### Mean nearest-neighbour distance, density and lattice parameter c of crystals of space group P4/mbm that contain boron

The mean nearest-neighbour distance, density and lattice parameter c given below for 15 crystals of space group P4/mbm that contain boron come from calculations with PBEsol in VASP 6.6.1. Unlike the other columns, the mean atomic mass comes straight from the chemical formula and was not calculated.

| crystal | mean atomic mass (u) | mean nearest-neighbour distance (Å) | density (g/cm³) | c (Å) |
|---|---|---|---|---|
| Hf3B2 | 111 | 2.265 | 13.053 | 3.453 |
| FeMo2B2 | 54 | 2.115 | 8.756 | 3.139 |
| MnW2B2 | 89 | 2.131 | 14.171 | 3.156 |
| Ta3B2 | 113 | 2.233 | 15.116 | 3.269 |
| MnCr2B2 | 36 | 2.025 | 7.021 | 2.844 |
| Mo3B2 | 62 | 2.189 | 9.167 | 3.127 |
| Nb2MnB2 | 52 | 2.153 | 7.903 | 3.277 |
| Nb3B2 | 60 | 2.218 | 8.036 | 3.266 |
| LuB2C2 | 44 | 1.732 | 7.706 | 3.380 |
| YB2C2 | 27 | 1.746 | 4.481 | 3.510 |
| LaB2C2 | 37 | 1.787 | 5.410 | 3.912 |
| V3B2 | 35 | 2.076 | 6.015 | 2.986 |
| MnMo2B2 | 54 | 2.126 | 8.609 | 3.137 |
| MnFeB | 41 | 2.095 | 7.927 | 4.116 |
| ScB2C2 | 18 | 1.707 | 3.384 | 3.211 |

Across this set, knowing the lattice parameter c of a crystal says little about its density. Each step down the group increases the lattice parameter c, as the series ScB2C2 3.211 Å, YB2C2 3.510 Å, LaB2C2 3.912 Å shows.